**Crystals of two elements, computed maximum zone-centre phonon frequency without LO shift, band gap and minimum optical phonon frequency**

Below are the maximum zone-centre phonon frequency without LO shift, band gap and minimum optical phonon frequency of 14 crystals of two elements, each obtained from an r2SCAN calculation in the unnamed plane-wave code.

| crystal | structure | max. phonon at Γ, no LO shift (cm⁻¹) | band gap (eV) | min. optical phonon at Γ (cm⁻¹) |
|---|---|---|---|---|
| ZnSe | P6_3mc | 247 | 1.88 | 21 |
| Sn2C | antifluorite | 110 | 0.00 | -149 |
| InSn | NiAs type | 123 | 0.00 | 74 |
| HgS | R3m | 279 | 0.00 | 19 |
| SiO2 | C222_1 | 1259 | 6.33 | 52 |
| BaAu5 | P6/mmm | 139 | 0.00 | 27 |
| PbCl2 | Pnma | 223 | 4.31 | 25 |
| ZrO2 | P4_2/nmc | 647 | 4.60 | 102 |
| Al2O3 | Cmc2_1 | 1051 | 4.97 | 163 |
| La2O3 | P-3m1 | 441 | 4.23 | 102 |
| Ca2C | antifluorite | 269 | 0.41 | 227 |
| Ag2O | antifluorite | 108 | 0.00 | -126 |
| CO2 | P4_12_12 | 1265 | 7.53 | 165 |
| Cu2Se | Pn-3m | 334 | 1.92 | -31 |

Where the band gap is larger, the maximum zone-centre phonon frequency without LO shift is usually higher too. Compare PbCl2 and HgS: band gap 4.31 eV against 0.00 eV, maximum zone-centre phonon frequency without LO shift 223 cm⁻¹ against 279 cm⁻¹. Despite the larger band gap, PbCl2 has the lower maximum zone-centre phonon frequency without LO shift. Negative entries in the phonon table denote imaginary frequencies. A structure with such a mode is not stable in this form.